Calculated maximum atomic spin moment and maximum gap near the Fermi level: cadmium-doped crystals

7 cadmium-doped crystals, maximum atomic spin moment and maximum gap near the Fermi level. All values calculated with r2SCAN in VASP. The calculations use structures relaxed earlier with PBE.

| crystal | crystal structure | defect | max. spin moment of an atom (μB) | max. gap near the Fermi level (eV) |
|---|---|---|---|---|
| AlCl3 | – | Cd-doped, sheet, cell of 32 atoms | 0.088 | 5.49 |
| YAlO3 | R-3c | Cd-doped, cell of 40 atoms | 0.095 | 4.99 |
| AlN | zinc blende | Cd-doped, cell of 54 atoms | 0.131 | 3.26 |
| Na6BrCl5 | Cmmm | Cd-doped, cell of 24 atoms | 0.368 | 3.12 |
| ScGa2InO6 | R3 | Cd-doped, cell of 40 atoms | 0.110 | 2.89 |
| MnS | R-3m | Cd-doped, cell of 28 atoms | 4.348 | 1.66 |
| Mn3O4 | I4_1/amd | Cd-doped, cell of 28 atoms | 4.435 | 0.66 |

Maximum atomic spin moment: maximum 4.435 μB (Cd-doped Mn3O4), minimum 0.088 μB (Cd-doped AlCl3). In most cases, the larger the maximum gap near the Fermi level, the smaller the maximum atomic spin moment. The tendency does not hold for Cd-doped AlN and Cd-doped ScGa2InO6. Although the maximum gap near the Fermi level of Cd-doped AlN (3.26 eV) is larger than that of Cd-doped ScGa2InO6 (2.89 eV), its maximum atomic spin moment (0.131 μB) is larger than that of Cd-doped ScGa2InO6 (0.110 μB). Mean maximum atomic spin moment: 0.105 μB for the 3 crystals that contain aluminium, 2.315 μB for the rest.